## Table of c-axis phonon-limited resistivity at 300 K and formation energy: crystals of space group P4/nmm

For 11 crystals of space group P4/nmm, unnamed-code calculations at the r2SCAN level give the c-axis phonon-limited resistivity at 300 K and formation energy shown below.

<table>
<tr><th>crystal</th><th>c-axis phonon-limited resistivity at 300 K (μΩ cm)</th><th>formation energy (eV/atom)</th></tr>
<tr><td>ZrTiSi</td><td>87.0</td><td>-0.826</td></tr>
<tr><td>ZrPtGe2</td><td>61.8</td><td>-0.657</td></tr>
<tr><td>ZrCu</td><td>24.5</td><td>-0.131</td></tr>
<tr><td>TiTa2N</td><td>70.4</td><td>-0.879</td></tr>
<tr><td>TaSiP</td><td>54.4</td><td>-0.657</td></tr>
<tr><td>TiAu</td><td>32.8</td><td>-0.481</td></tr>
<tr><td>TiTaN</td><td>59.0</td><td>-0.898</td></tr>
<tr><td>ZrNiGe2</td><td>48.9</td><td>-0.594</td></tr>
<tr><td>TaNbN</td><td>89.4</td><td>-0.816</td></tr>
<tr><td>TaSiAs</td><td>41.9</td><td>-0.549</td></tr>
<tr><td>TaSiSb</td><td>39.5</td><td>-0.316</td></tr>
</table>

The formation energy is highest for ZrCu, at -0.131 eV/atom, and lowest for TiTaN, at -0.898 eV/atom. A higher formation energy tends to go with a lower c-axis phonon-limited resistivity at 300 K. Against this tendency, the formation energy of TaNbN exceeds that of TiTaN (-0.816 eV/atom against -0.898 eV/atom), while its c-axis phonon-limited resistivity at 300 K is higher: 89.4 μΩ cm against 59.0 μΩ cm.